# The substitution energy, change in volume per atom and density of states near the Fermi level of gold-doped crystals

Calculations with PBE in VASP 6.6.1 provide the substitution energy, change in volume per atom and density of states near the Fermi level of 14 gold-doped crystals, which are set out in the table below.

| crystal | crystal structure | defect | substitution energy (eV) | change in volume (%) | DOS within 0.4 eV of the Fermi level (states/eV per atom) |
|---|---|---|---|---|---|
| LiMgHgPd | F-43m | Au-doped, cell of 32 atoms | -0.3 | -0.78 | 0.34 |
| TaAl3 | Cu3Au type | Au-doped, cell of 32 atoms | -0.8 | 0.23 | 0.56 |
| LaRu2Si2 | I4/mmm | Au-doped, cell of 25 atoms | 0.7 | 0.41 | 0.48 |
| Pt | fcc | Au-doped, cell of 27 atoms | 0.3 | 0.49 | 1.46 |
| TaCo2Ir | P4/mmm | Au-doped, cell of 32 atoms | 1.1 | 0.55 | 0.87 |
| Al3Rh | P4/mmm | Au-doped, cell of 32 atoms | 1.4 | 0.72 | 0.41 |
| AlCu6Ir | P4/mmm | Au-doped, cell of 32 atoms | -0.3 | 0.95 | 0.37 |
| ZnAg2 | I4/mmm | Au-doped, cell of 27 atoms | -0.1 | 0.98 | 0.27 |
| PdPtSi2 | Pmn2_1 | Au-doped, cell of 32 atoms | 1.6 | 0.98 | 0.29 |
| AlNi | R-3m | Au-doped, +1.6% biaxial strain in the (0001) plane, cell of 32 atoms | 0.3 | 1.10 | 0.49 |
| PdPb2 | I4/mcm | Au-doped, cell of 24 atoms | 0.4 | 1.42 | 0.47 |
| Cu3Pt | Cu3Au type | Au-doped, cell of 32 atoms | 0.3 | 1.56 | 0.41 |
| Ni2Pd | I4/mmm | Au-doped, cell of 27 atoms | 0.2 | 2.17 | 1.48 |
| Fe7Co | Im-3m | Au-doped, cell of 32 atoms | 1.0 | 2.84 | 0.79 |

In this table, the substitution energy and the change in volume per atom do not appear to be related in any clear way. Of all the crystals listed, Au-doped PdPtSi2 shows the highest substitution energy (1.6 eV), while the lowest substitution energy belongs to Au-doped TaAl3 (-0.8 eV).